The data cover 13 crystals of four elements. For each one the table gives the minimum direct gap and effective hole mass. We calculated them with PBEsol, using the unnamed plane-wave code.

| crystal | structure | minimum direct gap (eV) | hole mass (mₑ) |
|---|---|---|---|
| La2ScInO6 | R-3 | 4.40 | 1.3 |
| NaLiAl2O4 | C222_1 | 4.06 | 2.7 |
| ZrHf2TiO8 | I-4 | 3.59 | 1.6 |
| HfSiSn2O8 | P3m1 | 2.86 | 3.3 |
| NaTi2BiO6 | R3 | 2.79 | 2.2 |
| Sc2AlInN4 | R-3m | 2.05 | 0.6 |
| HfZnCu2Se4 | I-4 | 1.35 | 0.6 |
| AlGaHgSe4 | I-4 | 1.31 | 0.3 |
| Mg3Zn2CdTe6 | P31m | 1.30 | 0.3 |
| AlGa4As2P3 | R3m | 1.10 | 0.2 |
| Sr2Ca2As2O | Imm2 | 1.09 | 0.3 |
| Ti2Pt2SiGe | P-4m2 | 0.90 | 0.7 |
| CaZnCd2O4 | P3m1 | 0.57 | 0.5 |

- The largest minimum direct gap belongs to La2ScInO6 (4.40 eV). The smallest minimum direct gap belongs to CaZnCd2O4 (0.57 eV).
- The table shows a trend. Where the minimum direct gap is larger, the effective hole mass is mostly larger.
- Compare AlGaHgSe4 and Ti2Pt2SiGe. AlGaHgSe4 has the larger minimum direct gap, 1.31 eV against 0.90 eV. But its effective hole mass is smaller, 0.3 mₑ against 0.7 mₑ.
- This also happens for La2ScInO6 and HfSiSn2O8. La2ScInO6 has a larger minimum direct gap than HfSiSn2O8 (4.40 eV vs. 2.86 eV). Its effective hole mass is still smaller than that of HfSiSn2O8 (1.3 mₑ vs. 3.3 mₑ).
- For the 7 crystals that contain oxygen, the minimum direct gap averages 2.77 eV. For the remaining crystals it averages 1.33 eV.

The calculations cannot tell whether each crystal can be made. Some of them are known only from calculations.